### Calculated transverse speed of sound and minimum optical phonon frequency of crystals of three elements

With PET-OMat-S in UPET 0.3.1, the transverse speed of sound and minimum optical phonon frequency were calculated for 14 crystals of three elements, and the table collects the results. Unlike the other columns, the mean atomic mass is fixed by the formula alone.

\begin{tabular}{lrrrr}
\hline
crystal & structure & transverse speed of sound (km/s) & min. optical phonon at Γ (cm⁻¹) & mean atomic mass (u) \\
\hline
WMoO6 & P4/mmm & 4.703 & -319.21 & 47 \\
CaTiGa4 & P6/mmm & 2.405 & -39.52 & 61 \\
AlBiS3 & P2\_1/m & 2.253 & 42.19 & 66 \\
CuAg2Sn & Pmm2 & 1.446 & 47.92 & 99 \\
Rb3BrCl2 & P-3m1 & 1.452 & 59.06 & 68 \\
In4NiAu & P4/mmm & 1.740 & 68.74 & 119 \\
Be3BiN & Pmmm & 2.581 & 94.80 & 50 \\
Co2NiIr & P-6m2 & 2.871 & 100.25 & 92 \\
Co2IrSi6 & Immm & 2.924 & 109.02 & 53 \\
CoRuSi2 & P4/mmm & 3.472 & 120.19 & 54 \\
NbMoN & P3m1 & 3.064 & 133.54 & 68 \\
Mg3BN3 & P4/mmm & 4.433 & 149.27 & 18 \\
AlWN2 & P3m1 & 3.156 & 171.32 & 60 \\
MgSiN2 & P3m1 & 5.317 & 204.68 & 20 \\
\hline
\end{tabular}

The transverse speed of sound and the mean atomic mass tend to move in opposite directions across the table. A counterexample is Co2NiIr, whose transverse speed of sound of 2.871 km/s is higher than the 2.253 km/s of AlBiS3, while its mean atomic mass, 92 u, is higher than the 66 u found for AlBiS3. Negative values among the phonon frequencies tabulated here represent imaginary modes. Their presence shows that the structure does not remain stable in this form.